We calculated the density and volume per atom of 7 crystals that contain cadmium with PBE in the unnamed plane-wave code, and the table collects the results.

\begin{tabular}{lrr}
\hline
crystal & density (g/cm³) & volume per atom (Å³) \\
\hline
CdF (R-3m) & 6.67 & 16.37 \\
CdF2 (CdI2 type) & 4.60 & 18.10 \\
Zn2CdSe3 (P6mm) & 5.30 & 25.09 \\
SrCdCl4 (P4/mmm) & 3.58 & 26.42 \\
Cd2S (Cmmm) & 5.17 & 27.51 \\
BaCdCl4 (I-42m) & 3.36 & 32.24 \\
RbCd (CsCl type) & 3.45 & 47.67 \\
\hline
\end{tabular}

Among these crystals, CdF has the smallest volume per atom, 16.37 Å³, while that of RbCd is largest, 47.67 Å³. A higher density tends to go with a smaller volume per atom in this table. Zn2CdSe3 and CdF2 go against this tendency: Zn2CdSe3 has the higher density (5.30 g/cm³ against 4.60 g/cm³), yet its volume per atom, 25.09 Å³, is larger than that of CdF2, 18.10 Å³. Although Zn2CdSe3 has the larger volume per atom, it is the denser of the two. The reason is its heavier atoms: their mean mass is 80.01 u, against 50.14 u for CdF2. Density is mean atomic mass over volume per atom, so the mass difference outweighs the volume difference.